Listed below are the minimum optical phonon frequency and elastic constant C11 of 13 crystals of space group P-4m2, as calculated with MACE-MPA-0 using MACE 0.3.16.

```
crystal     min. optical phonon at Γ (cm⁻¹)  C11 (GPa)
Co3Cu3Sb2                             85.74        190
InBP2                                 99.25        122
AlInAs2                               79.45        109
LiTlSnAs2                             41.54         22
AlIn2BSb4                             40.77         74
NbSiC2                               167.65        219
LiTlSnP2                              36.02         20
Fe3Co2Cu7                             91.15        190
LiTlSnSb2                             33.31         25
WGeC2                                123.97        294
Ge2SnPb                               37.75         61
Sc2AlInN4                             96.83        246
FeCo2Ni4Pd                           128.80        276
```

The highest elastic constant C11 in the table is found for WGeC2, at 294 GPa, and the lowest for LiTlSnP2, at 20 GPa. The minimum optical phonon frequencies and elastic constants C11 in the table are broadly correlated: crystals with a higher minimum optical phonon frequency mostly show a higher elastic constant C11. One deviation from the trend is found when LiTlSnAs2 is compared with Ge2SnPb: with a higher minimum optical phonon frequency (41.54 cm⁻¹ against 37.75 cm⁻¹), LiTlSnAs2 nevertheless has an elastic constant C11 that is lower (22 GPa against 61 GPa). An additional case in which the trend is not obeyed is given by NbSiC2 and WGeC2. Of the two, the higher minimum optical phonon frequency is found for NbSiC2, at 167.65 cm⁻¹ versus 123.97 cm⁻¹, while the elastic constant C11 of NbSiC2 is lower, at 219 GPa versus 294 GPa. Averaged over the 4 crystals that contain tin, the elastic constant C11 is 32 GPa. For the other crystals, the average is 191 GPa. A monotonic increase of the elastic constant C11 is found down the group in the series LiTlSnP2 20 GPa, LiTlSnAs2 22 GPa, LiTlSnSb2 25 GPa.